Minimum direct gaps, computed for crystals that contain aluminium

Below you'll find the minimum direct gaps of 6 crystals that contain aluminium. Everything was calculated in the unnamed code at the HSE06+D3(BJ)-ATM level. All structures had already been relaxed with r2SCAN before these calculations. Just to be clear, the mean atomic mass comes from the formula, not from the calculations.

```
crystal       structure  minimum direct gap (eV)  mean atomic mass (u)
NaMgAlO3           C2/c                    4.290                 20.38
GaAl3N4              Pm                    4.932                 25.84
Ga3AlAs4          P-43m                    1.640                 66.98
Y2Sc3Al2InN8       Pmm2                    1.738                 37.09
AlGaIn2Sb3As         Cm                    0.673                 95.82
AlGaIn2AsP3          Cm                    1.657                 61.77
```

Crystals with a larger minimum direct gap mostly have a lower mean atomic mass. GaAl3N4 and NaMgAlO3 don't follow the trend. The minimum direct gap of GaAl3N4 is 4.932 eV, that of NaMgAlO3 4.290 eV, yet GaAl3N4 has the higher mean atomic mass: 25.84 u against 20.38 u. The largest minimum direct gap in the table belongs to GaAl3N4, at 4.932 eV, and the smallest to AlGaIn2Sb3As, at 0.673 eV.